Crystals of space group P-6m2 that contain hydrogen compared by minimum direct gap and lattice parameter c

For 7 crystals of space group P-6m2 that contain hydrogen, minimum direct gap and lattice parameter c were computed using r2SCAN in VASP 6.6.1, and the results are collected below. Mean atomic masses come from the formulas, not from the calculations.

| crystal | mean atomic mass (u) | minimum direct gap (eV) | c (Å) |
|---|---|---|---|
| CsCdHCO3 | 43.76 | 1.193 | 4.319 |
| RbCdHCO3 | 36.98 | 1.581 | 4.038 |
| YHSe | 56.30 | 2.352 | 3.918 |
| KCdHCO3 | 30.36 | 1.968 | 3.857 |
| CdAgHCO3 | 40.19 | 2.761 | 3.685 |
| KMgScH6 | 12.71 | 1.678 | 3.154 |
| CsPbHCO3 | 57.30 | 1.527 | 4.869 |

The mean atomic mass mostly follows the lattice parameter c: the larger the one, the higher the other, with some exceptions. Not every pair fits. CsCdHCO3 has 4.319 Å for the lattice parameter c and YHSe has 3.918 Å, but the mean atomic mass of CsCdHCO3 (43.76 u) is lower than that of YHSe (56.30 u). Of all entries, CsPbHCO3 has the largest lattice parameter c (4.869 Å) and KMgScH6 the smallest (3.154 Å).